This table gives the minimum direct gap, effective electron mass and effective hole mass of 9 crystals of three elements, as obtained from optB88-vdW calculations carried out in CP2K 2026.2. We did not relax the structures again. They had already been relaxed with r2SCAN+D3(BJ).

```
crystal,structure,minimum direct gap (eV),electron mass (mₑ),hole mass (mₑ)
Ga3InSe4,Cm,0.6,0.10,0.197
Ga5InTe6,Cm,0.9,0.18,0.371
W3Se2S4,Cm,1.4,0.58,0.732
Zr2HfS6,P-3m1,1.5,0.65,0.781
HfSnS4,P-3m1,1.8,0.46,0.883
Sb2S2O,C2/m,1.2,0.38,1.429
WAsBr,P6_3mc,1.0,0.50,1.434
CaPbF4,P4/nmm,4.3,0.63,2.348
SrPbF4,P4/nmm,4.3,0.62,2.666
```

The largest effective hole mass in the table belongs to SrPbF4, with 2.666 mₑ, and the smallest effective hole mass to Ga3InSe4, with 0.197 mₑ. In most cases, a larger effective hole mass goes together with a larger minimum direct gap. WAsBr is an exception to this trend: its effective hole mass is larger than that of Zr2HfS6 (1.434 mₑ against 0.781 mₑ), yet its minimum direct gap is smaller (1.0 eV against 1.5 eV).